For this screening we calculated the densities of states near the Fermi level of 13 crystals of three elements using PBEsol as implemented in FLEUR MaX-R8.1, and the results are collected in the table. The crystal structures were relaxed beforehand with PBE. One column, the mean atomic mass, is simply worked out from the formula rather than calculated.

| crystal | DOS within 0.2 eV of the Fermi level (states/eV per atom) | mean atomic mass (u) |
|---|---|---|
| ZnCu3O4 (Pm-3m) | 0.57 | 40 |
| Cd3AsP (Cmme) | 0.21 | 89 |
| Zn3AsP (Cmme) | 0.19 | 60 |
| HfPdSi2 (Pmma) | 0.49 | 85 |
| ZrTiSi4 (Amm2) | 0.24 | 42 |
| ZrSnSe4 (P-4m2) | 0.21 | 88 |
| Ga2SbN (P3m1) | 0.35 | 69 |
| Nb3W4Mo (Cmm2) | 0.62 | 139 |
| SrHgBi (P6_3/mmc) | 0.48 | 166 |
| BaCa3S (Pm-3m) | 1.07 | 58 |
| Al3CuPt (P-3m1) | 0.18 | 68 |
| NiPdSi2 (P2_1) | 0.32 | 55 |
| ZrCr3B2 (P6/mmm) | 0.65 | 45 |

At the top of the range, the density of states near the Fermi level of BaCa3S is highest, at 1.07 states/eV per atom. At the bottom sits Al3CuPt, with 0.18 states/eV per atom. Sorting by density of states near the Fermi level leaves the mean atomic mass without a clear pattern.